PBEsol calculations in the unnamed plane-wave code supply the surface energy and mean nearest-neighbour distance for the 13 films with (010) faces of this table.

| crystal | crystal structure | film | surface energy (J/m²) | mean nearest-neighbour distance (Å) |
|---|---|---|---|---|
| Na2In3AgS6(010) | C2/m | 5.7 Å | 0.619 | 2.55 |
| PdSe2(010) | Pa-3 | 9.5 Å | 0.348 | 2.45 |
| VCoCu(010) | Imm2 | 3.5 Å | 2.909 | 2.34 |
| InBi(010) | Immm | 12.4 Å | 0.348 | 3.05 |
| Sc3GaIn2N6(010) | C2/m | 4.8 Å | 2.257 | 2.13 |
| LiTi2O4(010) | Imm2 | 6.0 Å | 0.871 | 1.91 |
| Al2GaAsP2(010) | Imm2 | 3.9 Å | 0.730 | 2.31 |
| VTlO3(010) | Pbcm | 5.5 Å | 0.211 | 1.85 |
| CuAg2Sn(010) | P2_1/m | 9.1 Å | 0.823 | 2.71 |
| TaV2MoC4(010) | C2/m | 4.5 Å | 3.364 | 2.05 |
| HfTaNbC3(010) | Imm2 | 6.7 Å | 1.764 | 2.18 |
| PtGe(010) | Pnma | 3.7 Å | 0.935 | 2.53 |
| TiSi(010) | Cmmm | 4.1 Å | 1.278 | 2.61 |

The largest mean nearest-neighbour distance is found for InBi(010) and the smallest for VTlO3(010), with 3.05 Å and 1.85 Å. In this table, the mean nearest-neighbour distance and the surface energy show no clear relation.